Below are substitution energy and change in volume per atom of 15 nitrogen-doped crystals. All values come from PBEsol calculations in Quantum ESPRESSO 7.5.

| crystal | crystal structure | defect | substitution energy (eV) | change in volume (%) |
|---|---|---|---|---|
| BaSrTi2O6 | Pmm2 | N-doped, cell of 30 atoms | 5.155 | 1.00 |
| Na3SbO3 | I-43m | N-doped, cell of 28 atoms | 4.935 | 1.42 |
| LiInO | P4/mmm | N-doped, cell of 24 atoms | 4.250 | 0.87 |
| Y4ZnP4O | P-43m | N-doped, cell of 40 atoms | 4.048 | -0.01 |
| Bi2SO2 | I4/mmm | N-doped, cell of 25 atoms | 4.019 | 0.60 |
| ZnHgO2 | P3m1 | N-doped, cell of 36 atoms | 3.745 | -0.30 |
| Ba2TiTaO6 | P4/mmm | N-doped, cell of 30 atoms | 3.114 | 0.54 |
| Mg2Zn2Se3S | P3m1 | N-doped, cell of 32 atoms | 3.065 | -3.30 |
| Au2O3 | Fdd2 | N-doped, cell of 30 atoms | 2.970 | 0.43 |
| LiNbO2 | P6_3/mmc | N-doped, cell of 32 atoms | 2.962 | 0.74 |
| SiB3 | Imma | N-doped, cell of 32 atoms | 2.875 | -1.06 |
| InCu7O4 | P2/m | N-doped, cell of 24 atoms | 1.906 | -1.31 |
| Ga2InAsP2 | P3m1 | N-doped, cell of 24 atoms | 1.374 | -3.95 |
| YC2 | I4/mmm | N-doped, cell of 24 atoms | -1.379 | -0.80 |
| NbSi2C3 | P3m1 | N-doped, cell of 24 atoms | -1.863 | -0.88 |

N-doped BaSrTi2O6 has the highest substitution energy in the table, 5.155 eV. The lowest substitution energy, -1.863 eV, belongs to N-doped NbSi2C3. The change in volume per atom and the substitution energy largely follow each other: a larger change in volume per atom usually comes with a higher substitution energy.

N-doped LiNbO2 departs from this. Its change in volume per atom is larger than that of N-doped Y4ZnP4O (0.74 % against -0.01 %), yet its substitution energy is lower (2.962 eV against 4.048 eV). Of the crystals listed, 10 contain oxygen. Their mean substitution energy is 3.710 eV, compared with 0.814 eV for the others.

Energies are given for neutral defects, referenced to the pure elements as the source and sink of atoms.